Calculation record: substitution energy and distance to the site's neighbours of indium-doped crystals

This table contains 9 indium-doped crystals. For each, the substitution energy and distance to the site's neighbours were calculated with MACE-MPA-0 in MACE.

```
crystal    crystal structure                      defect  substitution energy (eV)  mean distance to neighbours (Å)
GeSn3O8                 Immm  In-doped, cell of 24 atoms                       1.5                           2.1423
CdSiTeC                  R3m  In-doped, cell of 28 atoms                      -0.8                           2.2516
NaSn5                P-42_1m  In-doped, cell of 24 atoms                       0.6                           3.6565
Mg2SiO4               spinel  In-doped, cell of 56 atoms                       4.1                           2.1757
HfNbO4                 P-4m2  In-doped, cell of 24 atoms                       0.0                           2.3426
Si3SnO8                 C2/m  In-doped, cell of 36 atoms                       4.7                           2.0962
GaAlN2                    Cm  In-doped, cell of 36 atoms                       3.3                           2.1268
Si2Ge3Sn5                R3m  In-doped, cell of 30 atoms                       0.2                           2.7814
PbTiO3                  P4mm  In-doped, cell of 30 atoms                       1.0                           2.2825
```

In-doped Si3SnO8 shows the highest substitution energy in the table, 4.7 eV. The lowest substitution energy, -0.8 eV, belongs to In-doped CdSiTeC. Crystals with a larger distance to the site's neighbours tend to have a lower substitution energy. In-doped NaSn5 and In-doped CdSiTeC depart from this tendency. The distance to the site's neighbours of In-doped NaSn5 is larger (3.6565 Å against 2.2516 Å), but its substitution energy is higher (0.6 eV against -0.8 eV).

The defects are neutral, and their energies are for atoms exchanged with the pure elements.